### Results for crystals that contain molybdenum, density of states near the Fermi level and volume per atom

For 12 crystals that contain molybdenum, density of states near the Fermi level and volume per atom were computed with rev-vdW-DF2, using VASP, and are collected below. Mean atomic mass comes from the chemical formula, not from the calculations.

```
crystal,structure,mean atomic mass (u),DOS within 0.2 eV of the Fermi level (states/eV per atom),volume per atom (Å³)
MoSnCl4,P2/m,59,0.284,23.59
Nb2Mo2P3C,P3m1,60,0.314,14.03
TiMoTe4,P-6m2,109,0.339,26.10
TiMo2S6,C2/m,48,0.340,18.07
HfMoTe3S,P3m1,115,0.348,25.53
MoSnTe3S,P3m1,105,0.386,26.25
MoN,P6_3/mmc,55,0.388,10.01
ZrMoTe2Se2,Pm,100,0.547,24.60
ReMo2Se3S3,Cm,79,0.595,19.05
ReMoS4,R3m,68,0.676,17.66
MoPbSe4,P3m1,103,0.710,23.47
PdMoTe4,P2/m,119,0.749,25.53
```

Looking down the volume per atom column, the values run from 10.01 Å³ for MoN to 26.25 Å³ for MoSnTe3S. Sorting by volume per atom roughly sorts by mean atomic mass as well, with a larger volume per atom usually meaning a higher mean atomic mass. Compared with PdMoTe4, MoSnTe3S has a larger volume per atom, 26.25 Å³ against 25.53 Å³, and nevertheless a lower mean atomic mass, 105 u against 119 u. A further pair goes against the trend as well. Compared with ReMo2Se3S3, MoSnCl4 has the larger volume per atom, 23.59 Å³ against 19.05 Å³, but its mean atomic mass, at 59 u, is lower than the 79 u of ReMo2Se3S3. Similar volume per atom does not mean similar mean atomic mass here. MoSnCl4 (23.59 Å³) and MoPbSe4 (23.47 Å³) reach 59 u and 103 u respectively.